Calculated densities of states near the Fermi level of crystals that contain yttrium

This page collects calculated densities of states near the Fermi level for 11 crystals that contain yttrium. The calculations were carried out in Quantum ESPRESSO at the PBEsol level. The calculations were done on structures that had previously been relaxed with PBE. No calculation is needed for the mean atomic mass, which is given by the formula.

```
crystal            mean atomic mass (u)  DOS within 0.2 eV of the Fermi level (states/eV per atom)
YCoPb5 (P4/mmm)                  169.12                                                       0.63
Y6SnPb (P4/mmm)                  107.42                                                       1.52
YVCoAg (Amm2)                     76.66                                                       0.68
YMn2Ge2C (P4/mmm)                 59.34                                                       0.68
YSi (CsCl type)                   58.50                                                       1.05
YSi (rock salt)                   58.50                                                       0.89
Y2MgGeS6 (P-6m2)                  46.71                                                       0.42
LaYNi2O6 (P4/mmm)                 44.12                                                       0.24
YAuH2O4 (Pm)                      43.99                                                       0.33
LaYTi2O6 (P4/mmm)                 41.95                                                       0.40
YB6 (Pm-3m)                       21.97                                                       0.12
```

For Y6SnPb, a density of states near the Fermi level of 1.52 states/eV per atom is calculated, which is the highest in the table. The lowest density of states near the Fermi level is that of YB6, 0.12 states/eV per atom. A tendency can be seen for the mean atomic mass to be higher in crystals whose density of states near the Fermi level is higher. An exception is found for YSi (CsCl type) and YCoPb5: the density of states near the Fermi level of YSi (CsCl type) is higher (1.05 states/eV per atom against 0.63 states/eV per atom), yet its mean atomic mass is lower (58.50 u against 169.12 u). Another exception is given by LaYTi2O6 and LaYNi2O6. The higher density of states near the Fermi level is found for LaYTi2O6 (0.40 states/eV per atom against 0.24 states/eV per atom), but its mean atomic mass of 41.95 u is lower than the 44.12 u of LaYNi2O6. The 3 crystals that contain oxygen have a mean density of states near the Fermi level of 0.32 states/eV per atom, the others one of 0.75 states/eV per atom.